# Crystals with the rutile structure that contain oxygen: formation energy, density and lattice parameter a

For this comparison I took 6 crystals with the rutile structure that contain oxygen and calculated their formation energy, density and lattice parameter a with PBEsol, using CP2K. Unlike the other values, the mean atomic mass comes straight from the chemical formula.

```
crystal  formation energy (eV/atom)  density (g/cm³)  a (Å)  mean atomic mass (u)
TiO2                         -3.127             4.25  4.599                 26.62
VO2                          -2.436             4.73  4.546                 27.65
NbO2                         -2.553             5.85  4.938                 41.63
GeO2                         -1.630             5.92  4.477                 34.88
HfO2                         -3.677             9.57  4.780                 70.16
IrO2                         -0.932            11.81  4.470                 74.74
```

The largest lattice parameter a in the table belongs to NbO2, at 4.938 Å, and the smallest to IrO2, at 4.470 Å. I see a general tendency for the lattice parameter a to be smaller when the formation energy is higher. It is a tendency, not a law. The rule does not hold for NbO2 compared with TiO2. Its formation energy is higher (-2.553 eV/atom versus -3.127 eV/atom), but its lattice parameter a is larger (4.938 Å versus 4.599 Å).